The following 15 point defects in crystals that contain silicon were calculated with PBEsol in the unnamed code, and the table reports their distance to the site's neighbours and density of states near the Fermi level.

```
crystal,crystal structure,defect,mean distance to neighbours (Å),DOS within 0.4 eV of the Fermi level (states/eV per atom)
TaSi2C3,P3m1,"Sc-doped, cell of 48 atoms",2.11,0.176
Si7Sn,P3m1,"As-doped, cell of 32 atoms",2.45,0.149
CoSi2,fluorite,"Ge-doped, cell of 24 atoms",2.52,0.234
Ni4Pt4Si5Ge3,Pm,"Co-doped, cell of 32 atoms",2.55,0.275
NiSi2,fluorite,"Re-doped, cell of 48 atoms",2.55,0.334
TiSi,Pnma,"Ge-doped, cell of 32 atoms",2.59,0.402
AlCo2Si2,P-3m1,"Sb-doped, cell of 45 atoms",2.66,0.315
Zr2HfTiSi4,Pm,25% Ta,2.69,0.349
TaSiAs,P4/nmm,25% Zr,2.72,0.247
Ta2Si,I4/mcm,25% Sn,2.73,0.596
WSiGe,Amm2,"In-doped, cell of 24 atoms",2.76,0.240
PtSi,Pnma,"In-doped, cell of 32 atoms",2.76,0.276
Ti3Ta2Si3,Ama2,"Sb-doped, cell of 32 atoms",2.83,0.756
Nb3Si,Pm-3n,"Sb-doped, cell of 32 atoms",2.91,1.037
Y5Si3,P6_3/mcm,"Sn-doped, cell of 32 atoms",3.23,0.684
```

Of all entries, Sb-doped Nb3Si shows the highest density of states near the Fermi level (1.037 states/eV per atom). At the other end stands As-doped Si7Sn, with 0.149 states/eV per atom. The distances to the site's neighbours and densities of states near the Fermi level broadly follow each other: where the distance to the site's neighbours is larger, the density of states near the Fermi level is mostly higher too.

A case that does not fit is the comparison of In-doped WSiGe (distance to the site's neighbours 2.76 Å, density of states near the Fermi level 0.240 states/eV per atom) with Ge-doped TiSi (distance to the site's neighbours 2.59 Å, density of states near the Fermi level 0.402 states/eV per atom), where the larger distance to the site's neighbours is accompanied by a lower density of states near the Fermi level. Although their distances to the site's neighbours are almost equal, at 2.73 Å and 2.76 Å, Ta2Si with 25% Sn and In-doped WSiGe differ markedly in density of states near the Fermi level: 0.596 states/eV per atom against 0.240 states/eV per atom.